Using GPAW 26.7.0 at the PBE+D3 level, we calculated the band gap, mean nearest-neighbour distance and density of 12 crystals that contain zinc. The table summarizes the results. The mean atomic mass is not a calculated result but follows from the chemical formula.

| crystal | mean atomic mass (u) | band gap (eV) | mean nearest-neighbour distance (Å) | density (g/cm³) |
|---|---|---|---|---|
| ZnSnAs2 (I-42d) | 83 | 0.00 | 2.51 | 5.46 |
| ZnS (rock salt) | 49 | 0.00 | 2.53 | 5.01 |
| Zn5TeC2 (P-62m) | 60 | 0.00 | 2.09 | 6.03 |
| ZnAu (R-3m) | 131 | 0.00 | 2.75 | 13.72 |
| ZnGeN2 (R3m) | 42 | 0.00 | 1.89 | 5.84 |
| ZnHg3S4 (P-43m) | 99 | 0.16 | 2.42 | 6.85 |
| ZnO (zinc blende) | 41 | 0.65 | 1.99 | 5.55 |
| Zn3HgS4 (P-43m) | 66 | 1.35 | 2.37 | 5.21 |
| ZnS (zinc blende) | 49 | 2.17 | 2.33 | 4.16 |
| ZnS (P6_3mc) | 49 | 2.20 | 2.33 | 4.16 |
| Li2ZnSiGeO6 (P2) | 25 | 3.42 | 1.76 | 3.05 |
| ZnF2 (rutile) | 34 | 3.46 | 2.04 | 4.79 |

In most cases, the mean atomic mass is higher where the mean nearest-neighbour distance is larger. The trend does not hold for ZnS (rock salt) and Zn3HgS4. Although the mean nearest-neighbour distance of ZnS (rock salt) is larger (2.53 Å versus 2.37 Å), its mean atomic mass, 49 u, is lower than that of Zn3HgS4, 66 u.